Listed below are the calculated band gap and effective electron mass of 6 crystals that contain aluminium. The calculations were done with optB88-vdW in VASP. The crystal structures used here had been relaxed beforehand with PBE+D3(BJ). Unlike the other columns, the mean atomic mass does not come from the calculations but simply from the formula.

| crystal | structure | band gap (eV) | electron mass (mₑ) | mean atomic mass (u) |
|---|---|---|---|---|
| AlCl3 | C2/m | 5.07 | 1.00 | 33.3 |
| AlCuI3Br | Cm | 0.60 | 0.65 | 91.9 |
| Al2SeS | P-6m2 | 1.28 | 0.50 | 41.2 |
| AlCuCl4 | P2/m | 1.76 | 0.46 | 38.7 |
| AlInS3 | Cm | 1.03 | 0.40 | 47.6 |
| AlInSe3 | Cm | 0.41 | 0.36 | 75.7 |

The band gap ranges from 0.41 eV for AlInSe3 to 5.07 eV for AlCl3. In most cases, a larger band gap goes together with a lower mean atomic mass. A comparison of AlCuI3Br with AlInSe3 runs against this tendency: AlCuI3Br has a larger band gap (0.60 eV against 0.41 eV), and yet its mean atomic mass, 91.9 u, is higher than the 75.7 u of AlInSe3.